# Computed values of change in volume per atom and distance to the site's neighbours across point defects in crystals that contain carbon

For 8 point defects in crystals that contain carbon, the change in volume per atom and distance to the site's neighbours were calculated with PET-OMat-S using UPET 0.3.1. The results are collected in the following table.

```
crystal  crystal structure                                              defect  change in volume (%)  mean distance to neighbours (Å)
Ge7C                  P3m1                                            3.57% Bi                   3.0                           2.6814
HfSiC2              P6_3mc    25% As, +0.8% biaxial strain in the (0001) plane                  11.3                           2.4191
TaNbC2                R-3m                          Zr-doped, cell of 28 atoms                   0.9                           2.2926
V2InC             P6_3/mmc  12.5% Cl, +1.5% biaxial strain in the (0001) plane                   1.5                           2.2816
Nb3CN2              I4/mmm                                            6.67% Ta                  -0.2                           2.1820
Mo2C                  Pbcn                                             12.5% W                   0.2                           2.1132
SiC                 P6_3mc                                             16.7% N                  -1.6                           1.8825
MgCN2             P6_3/mmc                                             5.56% B                   0.4                           1.3318
```

As a rule, the crystals whose distance to the site's neighbours is larger are also those whose change in volume per atom is larger. The tendency is not without exceptions. One departure from the trend concerns Nb3CN2 with 6.67% Ta and MgCN2 with 5.56% B. With a distance to the site's neighbours of 2.1820 Å, Nb3CN2 with 6.67% Ta lies above MgCN2 with 5.56% B at 1.3318 Å, but its change in volume per atom, -0.2 %, is smaller than that of MgCN2 with 5.56% B, 0.4 %.